The table lists minimum optical phonon frequency, elastic constant C11, bulk modulus and shear modulus for 12 crystals of three elements, calculated at the PW91 level with VASP.

| crystal | min. optical phonon at Γ (cm⁻¹) | C11 (GPa) | bulk modulus (GPa) | shear modulus (GPa) |
|---|---|---|---|---|
| HfPtGe (half-Heusler) | 164 | 206 | 150.6 | 60 |
| ScInSe3 (P6_3/mmc) | 22 | 76 | 55.2 | 14 |
| Si7Ge8Sn (P-4m2) | 44 | 146 | 70.2 | 51 |
| ZrHf3N4 (Pm-3m) | 143 | 574 | 267.0 | 157 |
| TiNiGe (half-Heusler) | 234 | 237 | 145.4 | 81 |
| SiSn2Pb (P-4m2) | 34 | 65 | 38.8 | 19 |
| Na3LiBr4 (P-43m) | 44 | 17 | 15.1 | 3 |
| Na3AuO (Pm-3m) | 79 | 63 | 32.0 | 20 |
| ScInN2 (P4/mmm) | 146 | 358 | 179.4 | 112 |
| HfSiC2 (P-4m2) | 216 | 310 | 166.9 | 44 |
| Na3LiI4 (P-43m) | 29 | 14 | 11.8 | 2 |
| ZrPtGe (half-Heusler) | 169 | 201 | 144.2 | 59 |

Minimum optical phonon frequency and shear modulus tend to increase together across the table. Compared with ZrHf3N4, HfSiC2 has a higher minimum optical phonon frequency, 216 cm⁻¹ against 143 cm⁻¹, but a lower shear modulus, 44 GPa against 157 GPa. The trend also fails for ZrPtGe versus ScInN2, where the higher minimum optical phonon frequency of ZrPtGe (169 cm⁻¹ vs. 146 cm⁻¹) is accompanied by a lower shear modulus (59 GPa vs. 112 GPa). The minimum optical phonon frequency ranges from 22 cm⁻¹ for ScInSe3 to 234 cm⁻¹ for TiNiGe.